## Table of bulk modulus and volume per atom for crystals of two elements

We have now calculated the bulk modulus and volume per atom for 13 crystals of two elements, using PBEsol in VASP, and the results are collected in the table.

```
crystal,structure,bulk modulus (GPa),volume per atom (Å³)
LaAs,zinc blende,45.1,37.9
Ca2Pb,antifluorite,30.8,35.6
In3Pb,Cmmm,45.2,26.8
TlHg,CsCl type,37.1,26.4
AlIn3,Cu3Au type,48.8,23.5
GeS2,I-42d,21.6,23.3
MgS,zinc blende,58.5,22.5
CuBr,rock salt,66.7,18.2
LaZn5,P6/mmm,83.8,17.4
SmO,rock salt,123.3,15.1
CuPt7,Fm-3m,276.8,14.6
Be2Ge,antifluorite,97.5,12.6
NiO,R-3m,223.7,8.7
```

On the whole, the bulk modulus goes down as the volume per atom goes up, although some crystals may not fit the trend. The trend does not hold for LaAs compared with GeS2. With 37.9 Å³ against 23.3 Å³, LaAs has the larger volume per atom, but its bulk modulus of 45.1 GPa is higher than that of GeS2, which is 21.6 GPa. CuPt7 comes out on top for bulk modulus with 276.8 GPa, while GeS2 sits at the bottom with 21.6 GPa.